Table of maximum atomic spin moment and density of states near the Fermi level for point defects in crystals that contain nickel

Calculations with PBE in Quantum ESPRESSO give the maximum atomic spin moment and density of states near the Fermi level for each of the 15 point defects in crystals that contain nickel in the table.

```
crystal      crystal structure                                             defect  max. spin moment of an atom (μB)  DOS within 0.4 eV of the Fermi level (states/eV per atom)
Ni                         fcc                          C-doped, cell of 27 atoms                              0.68                                                       1.47
Mn2Co3Ni3                P-4m2                                           8.33% Cu                              2.96                                                       1.30
NiMoSi            half-Heusler                                             25% Co                              0.71                                                       1.05
V6Ni16Si7                Fm-3m  Ni-on-Si antisite (site 2 of 2), cell of 29 atoms                              0.75                                                       0.99
GaNi3               Cu3Au type                         Sn-doped, cell of 32 atoms                              0.30                                                       0.91
FeNiPt2                 P4/mmm                                           12.5% Cu                              3.24                                                       0.85
MnFe2Co2Ni7               Pmmm                                           7.14% Cu                              3.21                                                       0.84
Fe2Ni                   I4/mmm                                             20% Zn                              2.61                                                       0.76
MnCoNiSn                 F-43m                Sn-on-Co antisite, cell of 32 atoms                              3.39                                                       0.69
ScNi2Si2                I4/mmm                                             10% Co                              0.28                                                       0.67
Ni4CuAgSn2                R-3m                                             25% Mn                              3.47                                                       0.63
FeNiB2                    Amm2                         Al-doped, cell of 24 atoms                              1.17                                                       0.48
Zn5Ni4Ag                P4/mmm                                             25% Fe                              2.45                                                       0.45
NiSi                      Pnma                                             25% Fe                              0.67                                                       0.31
Li2MnNiO4                I-4m2                Ni-on-Mn antisite, cell of 32 atoms                              2.89                                                       0.26
```

In this table, the density of states near the Fermi level and the maximum atomic spin moment show no clear relation to each other. The highest density of states near the Fermi level belongs to C-doped Ni, at 1.47 states/eV per atom. The lowest density of states near the Fermi level belongs to the Ni-on-Mn antisite in Li2MnNiO4, at 0.26 states/eV per atom.